The density, volume per atom, Debye temperature and band gap of 17 crystals of space group P3m1 were calculated with LDA in CP2K 2026.2 and are tabulated below.

```
crystal    density (g/cm³)  volume per atom (Å³)  elastic Debye temperature (K)  band gap (eV)
GeC                  6.148                11.431                         763.98          2.030
MgSiN2               3.122                10.690                         802.18          1.807
Al4AsP3              2.783                20.566                         491.32          1.599
Al2GaP3              3.011                19.910                         504.61          1.422
Zn2CdS3              4.588                20.469                         304.06          1.321
CdZnS2               4.690                21.412                         276.73          1.198
Zn2CdTe3             5.906                29.335                         205.66          0.905
Zn2CdSe3             5.625                23.623                         243.30          0.665
Al3SbAsP             3.648                23.413                         383.27          0.518
Zn2TeSe              5.702                24.560                         251.54          0.433
GaInN2               6.679                13.211                         469.99          0.388
AlGaInAs3            5.032                23.994                         313.49          0.164
Si3Sn2C              4.624                19.974                         395.29          0.000
SiGePbC              7.128                18.632                         360.76          0.000
Al3AsPN              3.244                17.134                         471.45          0.000
AlInSbAs             5.036                27.905                         262.27          0.000
Al3CoCu              5.046                13.388                         595.50          0.000
```

MgSiN2 has the highest Debye temperature in the table, at 802.18 K, and Zn2CdTe3 the lowest, at 205.66 K. The Debye temperature broadly runs against the volume per atom: crystals whose volume per atom is larger mostly have a lower Debye temperature. Al4AsP3 departs from this: its volume per atom is larger than that of SiGePbC (20.566 Å³ against 18.632 Å³), yet its Debye temperature is higher (491.32 K against 360.76 K). In the series Zn2CdS3 304.06 K, Zn2CdSe3 243.30 K, Zn2CdTe3 205.66 K, where one element moves down a group of the periodic table, the Debye temperature falls at each step. The 5 crystals that contain zinc have a mean Debye temperature of 256.26 K, the others one of 484.51 K. Calculations of this kind do not show whether all of these crystals can be made, and some exist only on paper.